Calculations with r2SCAN in VASP were made for 10 crystals that contain barium, and the net spin moments per atom obtained from them are listed below. The atomic positions and cells had been relaxed with PBE+U before the present calculations were made. Unlike the other columns, the mean atomic mass was not calculated but taken from the chemical formula.

\begin{tabular}{lrr}
\hline
crystal & net moment per atom (μB) & mean atomic mass (u) \\
\hline
BaYCr3O7 (Cmm2) & 0.750 & 41.18 \\
BaCr2F8 (I422) & 0.545 & 35.76 \\
Ba3ScMnO6 (C2/c) & 0.364 & 55.26 \\
BaLaNi2O5 (P4/mmm) & 0.343 & 52.62 \\
Ba2NiSbO6 (Fm-3m) & 0.294 & 55.11 \\
Cs2BaV4O12 (P4/mmm) & 0.001 & 42.05 \\
Ba3V2Ge4O14 (C2) & 0.000 & 44.71 \\
Ba3Fe2O5 (Immm) & 0.000 & 60.37 \\
BaCo2B2O7 (C2) & 0.000 & 32.40 \\
BaCaCr4O8 (Cmc2\_1) & 0.000 & 36.67 \\
\hline
\end{tabular}

Across these crystals, the net spin moment per atom did not follow the mean atomic mass in any recognisable way. The 3 crystals that contain chromium had a mean net spin moment per atom of 0.432 μB, the others one of 0.143 μB.